### The mean nearest-neighbour distance and minimum optical phonon frequency of selected crystals of space group P6/mmm, as calculated

The data set covers 14 crystals of space group P6/mmm. For each of them the mean nearest-neighbour distance and minimum optical phonon frequency were calculated in SIESTA 5.4.2 with PBEsol, and the results are listed in the table.

```
crystal	mean nearest-neighbour distance (Å)	min. optical phonon at Γ (cm⁻¹)
ZrB2	2.06	463.5
TaB2	2.00	410.0
NaSb3O9	2.04	-45.4
YCu5	2.53	62.5
WO3	1.91	-266.1
ScH2Cl	2.13	65.1
AlB2	1.95	315.5
LiPt5	2.70	-104.1
YH2Cl	2.29	-39.6
Pb2Bi	3.29	-30.4
LaCu2	2.68	127.5
LaH2Cl	2.47	-68.6
LuH2Cl	2.22	12.9
LaGa3Pd2	2.73	64.8
```

Of all entries, ZrB2 has the highest minimum optical phonon frequency, at 463.5 cm⁻¹, while WO3 has the lowest minimum optical phonon frequency, at -266.1 cm⁻¹. No clear trend connects the minimum optical phonon frequency with the mean nearest-neighbour distance here. Taken together, the 3 crystals in the table that contain boron reach a mean minimum optical phonon frequency of 396.3 cm⁻¹, while the others average -20.1 cm⁻¹. ScH2Cl and LaGa3Pd2 have nearly the same minimum optical phonon frequency, 65.1 cm⁻¹ and 64.8 cm⁻¹, but clearly different mean nearest-neighbour distances, 2.13 Å and 2.73 Å.

The phonon frequencies are tabulated with imaginary values written as negative numbers, and a structure with such a value is not stable in this form.